### Table of surface energy and minimum direct gap for films with (010) faces that contain phosphorus

For 13 films with (010) faces that contain phosphorus, the surface energy and minimum direct gap were calculated at the r2SCAN level using the unnamed code. The results are collected in the following table.

<table>
<tr><th>crystal</th><th>crystal structure</th><th>film</th><th>surface energy (J/m²)</th><th>minimum direct gap (eV)</th></tr>
<tr><td>Al6As5P(010)</td><td>Cm</td><td>6.0 Å</td><td>0.92</td><td>0.7</td></tr>
<tr><td>Ba3P4(010)</td><td>Fdd2</td><td>18.3 Å</td><td>0.52</td><td>0.6</td></tr>
<tr><td>CoP2(010)</td><td>P2_1/c</td><td>11.1 Å</td><td>1.78</td><td>0.5</td></tr>
<tr><td>GaIn3P4(010)</td><td>Cm</td><td>4.1 Å</td><td>0.59</td><td>2.4</td></tr>
<tr><td>AlGaInP3(010)</td><td>Imm2</td><td>7.9 Å</td><td>0.86</td><td>1.9</td></tr>
<tr><td>GaIn2AsP2(010)</td><td>Cc</td><td>18.5 Å</td><td>0.69</td><td>1.3</td></tr>
<tr><td>AlGaAsP(010)</td><td>Cm</td><td>11.8 Å</td><td>0.87</td><td>1.9</td></tr>
<tr><td>Nb2AsP(010)</td><td>Imm2</td><td>3.4 Å</td><td>1.89</td><td>0.2</td></tr>
<tr><td>Sr2ZnBiP(010)</td><td>P2_1/m</td><td>4.5 Å</td><td>0.70</td><td>1.6</td></tr>
<tr><td>OsP2(010)</td><td>Pnnm</td><td>8.8 Å</td><td>2.03</td><td>0.8</td></tr>
<tr><td>Al2In2PN3(010)</td><td>Cm</td><td>3.5 Å</td><td>0.92</td><td>2.5</td></tr>
<tr><td>La5As4P(010)</td><td>Immm</td><td>9.1 Å</td><td>0.64</td><td>0.1</td></tr>
<tr><td>AlGa3P2N2(010)</td><td>Cm</td><td>3.5 Å</td><td>0.67</td><td>3.1</td></tr>
</table>

The highest surface energy in the table belongs to OsP2(010), with 2.03 J/m². The lowest belongs to Ba3P4(010), with 0.52 J/m². Within this set, the surface energy does not follow the minimum direct gap in any clear way.